Formation energy and degree of spin polarisation near the Fermi level for crystals that contain manganese

For 15 crystals that contain manganese, the formation energy and degree of spin polarisation near the Fermi level were calculated in VASP 6.6.1 with PBE. The results are tabulated here.

```
crystal	structure	formation energy (eV/atom)	degree of spin polarisation (%)
La2Mn2N3Cl3	P-6m2	-0.882	14
MnCoAs2	Pmn2_1	-0.266	60
Mn2As	P-62m	-0.169	70
MnMoCS	P-6m2	-0.157	10
MnFeNi5Pd	Amm2	-0.098	46
MnRuSn4	I422	-0.084	24
Mn3SnC	Pm-3m	-0.061	36
MnCoPI	P3m1	-0.056	12
Mn2AlSb	P2_1	-0.020	43
MnFeSn4	I422	0.010	18
Mn5NiGeSn	Amm2	0.022	8
MnFe2	Fmmm	0.060	48
MnFe2	CdI2 type	0.071	52
MnFeCo2	I-4m2	0.091	6
MnCo	C2/m	0.123	20
```

For Mn2As the degree of spin polarisation near the Fermi level is 70 %, the highest degree of spin polarisation near the Fermi level listed. For MnFeCo2 it is 6 %, the lowest degree of spin polarisation near the Fermi level listed. No clear relation between the formation energy and the degree of spin polarisation near the Fermi level is seen in this table.